The table below lists the maximum shift of a host atom, defect formation energy and outward shift of the neighbours of 9 point defects in crystals that contain nitrogen, which I calculated with PET-OMAD-S in UPET.

```
crystal	crystal structure	defect	max. shift of a host atom (Å)	defect formation energy (eV)	mean outward shift of neighbours (Å)
Nb2N	P-31m	N vacancy (site 1 of 2), cell of 26 atoms	0.024	0.443	0.0
HfTiN2	Pmmn	Hf-on-Ti antisite, cell of 32 atoms	0.041	0.084	0.0
ZrN	NiAs type	N vacancy, +0.8% biaxial strain in the (0001) plane, cell of 35 atoms	0.065	-0.651	0.1
NbMo2CN2	P-6m2	Nb vacancy, cell of 23 atoms	0.079	1.975	0.1
ScAlN2	C2/m	Al-on-Sc antisite (site 1 of 2), cell of 24 atoms	0.086	1.361	-0.1
Ti2CN	C2/m	C vacancy, cell of 31 atoms	0.105	1.133	0.1
YSc2N3	P-3m1	Y vacancy, cell of 35 atoms	0.160	8.416	0.2
YSc5N6	P-3m1	Sc vacancy (site 3 of 3), cell of 35 atoms	0.163	9.734	0.2
NbAlN2	P-3m1	Nb vacancy, +2.4% biaxial strain in the (0001) plane, cell of 35 atoms	0.503	2.386	0.0
```

The smallest maximum shift of a host atom in this set is that of the N vacancy in Nb2N (0.024 Å), and the largest is that of the Nb vacancy in NbAlN2 (0.503 Å). As a rule, though with some exceptions, I find a larger maximum shift of a host atom for crystals whose defect formation energy is higher. For the N vacancy in Nb2N and the N vacancy in ZrN, the trend is reversed: the N vacancy in Nb2N has the higher defect formation energy of the two (0.443 eV and -0.651 eV), but the maximum shift of a host atom of the N vacancy in Nb2N (0.024 Å) is smaller than that of the N vacancy in ZrN (0.065 Å).